# Energy above the bulk, layer spacing, mean nearest-neighbour distance and band gap of sheets that contain chlorine

The following table collects the energy above the bulk, layer spacing, mean nearest-neighbour distance and band gap for 6 sheets that contain chlorine. Every entry comes from a calculation with vdW-DF-C09 in SIESTA.

```json
[
  {"crystal": "YCl", "form": "2 layers", "energy above the bulk (J/m²)": 0.373, "layer spacing (Å)": 9.15, "mean nearest-neighbour distance (Å)": 2.7477, "band gap (eV)": 0.0},
  {"crystal": "ZrNCl", "form": "2 layers", "energy above the bulk (J/m²)": 0.310, "layer spacing (Å)": 9.14, "mean nearest-neighbour distance (Å)": 2.3319, "band gap (eV)": 1.7},
  {"crystal": "CrClO", "form": "2 layers", "energy above the bulk (J/m²)": 0.319, "layer spacing (Å)": 7.59, "mean nearest-neighbour distance (Å)": 2.0786, "band gap (eV)": 0.6},
  {"crystal": "VBrClO", "form": "3 layers", "energy above the bulk (J/m²)": 0.411, "layer spacing (Å)": 6.01, "mean nearest-neighbour distance (Å)": 2.1232, "band gap (eV)": 0.0},
  {"crystal": "Ag4I2BrCl", "form": "2 layers", "energy above the bulk (J/m²)": 0.380, "layer spacing (Å)": 5.85, "mean nearest-neighbour distance (Å)": 2.7401, "band gap (eV)": 1.4},
  {"crystal": "CrCl3", "form": "2 layers", "energy above the bulk (J/m²)": 0.392, "layer spacing (Å)": 5.58, "mean nearest-neighbour distance (Å)": 2.3294, "band gap (eV)": 1.7}
]
```

If we sort by energy above the bulk, VBrClO comes out on top with 0.411 J/m² and ZrNCl ends up last with 0.310 J/m². As a rule, a higher energy above the bulk tends to come with a smaller layer spacing in this table, though not in every case. An exception appears with YCl and ZrNCl. Although YCl has the higher energy above the bulk (0.373 J/m² against 0.310 J/m²), its layer spacing of 9.15 Å is larger than the 9.14 Å of ZrNCl.